Elastic constant C33, elastic constant C44, minimum optical phonon frequency and shear modulus of crystals that contain nitrogen

The elastic constant C33, elastic constant C44, minimum optical phonon frequency and shear modulus given here for 12 crystals that contain nitrogen come from SevenNet-0 calculations in SevenNet.

```
crystal    structure  C33 (GPa)  C44 (GPa)  min. optical phonon at Γ (cm⁻¹)  shear modulus (GPa)
RbTaN2          R-3m     239.56      36.21                          −150.04                 60.8
Ti4NbN5         R-3m     363.78     180.50                            98.83                118.8
ZrHf2TiN4        R3m     344.52     137.60                            80.88                102.1
YScN2         P4/mmm     314.89     101.99                           174.28                 99.9
TaNb2VN4      P4/mmm     152.62       7.05                          −202.85                 33.5
ScGaN2          P3m1     206.50      47.75                           133.41                 50.8
Ba2IN           R-3m      62.22      16.31                            52.64                 14.4
HfTi4N4         I4/m     477.72      95.25                           121.60                114.7
YAlN2         P4/mmm     331.71     104.26                          −349.21                 99.3
TiWN            P3m1     535.67      96.67                           167.06                104.6
BaZrN2          R-3m     268.11      61.55                            62.08                 72.7
HfWN            P31m     366.29      69.47                            66.82                 70.8
```

- The shear modulus mostly follows the elastic constant C33, being higher in crystals whose elastic constant C33 is higher.
- HfWN and YScN2 run against the tendency. HfWN has the higher elastic constant C33, 366.29 GPa against 314.89 GPa, yet the lower shear modulus, 70.8 GPa against 99.9 GPa.
- The highest elastic constant C33 belongs to TiWN (535.67 GPa), the lowest elastic constant C33 to Ba2IN (62.22 GPa).
- The elastic constant C33 of Ti4NbN5 (363.78 GPa) nearly matches that of HfWN (366.29 GPa), while the shear modulus differs clearly, 118.8 GPa against 70.8 GPa.
- Mean elastic constant C33: 430.42 GPa for the 4 crystals that contain titanium, 242.74 GPa for the rest.

The table gives imaginary phonon frequencies as negative numbers. Any such value means the structure is not stable in this form.